### Calculated lattice parameter a, density, formation energy and lattice parameter b of crystals of space group Pc that contain oxygen

I ran SevenNet-l3i5 calculations in SevenNet for 6 crystals of space group Pc that contain oxygen, and the table gives the resulting lattice parameter a, density, formation energy and lattice parameter b.

```json
[
  {"crystal": "SiGeO4", "a (Å)": 5.1137, "density (g/cm³)": 2.89, "formation energy (eV/atom)": -2.19, "b (Å)": 5.1784},
  {"crystal": "Li2AlGaO4", "a (Å)": 5.0252, "density (g/cm³)": 3.35, "formation energy (eV/atom)": -2.39, "b (Å)": 5.3902},
  {"crystal": "ZrGeO4", "a (Å)": 4.9326, "density (g/cm³)": 5.73, "formation energy (eV/atom)": -2.44, "b (Å)": 4.9918},
  {"crystal": "HfGeO4", "a (Å)": 4.9004, "density (g/cm³)": 8.13, "formation energy (eV/atom)": -2.54, "b (Å)": 4.9441},
  {"crystal": "HfSiO4", "a (Å)": 4.7282, "density (g/cm³)": 7.52, "formation energy (eV/atom)": -3.01, "b (Å)": 4.8634},
  {"crystal": "ScTaO4", "a (Å)": 5.0866, "density (g/cm³)": 7.13, "formation energy (eV/atom)": -3.15, "b (Å)": 5.0956}
]
```

Of the crystals listed, Li2AlGaO4 has the largest lattice parameter b, at 5.3902 Å, while HfSiO4 has the smallest, at 4.8634 Å. There is a general tendency for the lattice parameter a to be larger in crystals whose lattice parameter b is larger, with some departures. This does not hold for Li2AlGaO4 and SiGeO4. Although the lattice parameter b of Li2AlGaO4 is larger (5.3902 Å compared with 5.1784 Å), its lattice parameter a is smaller (5.0252 Å compared with 5.1137 Å).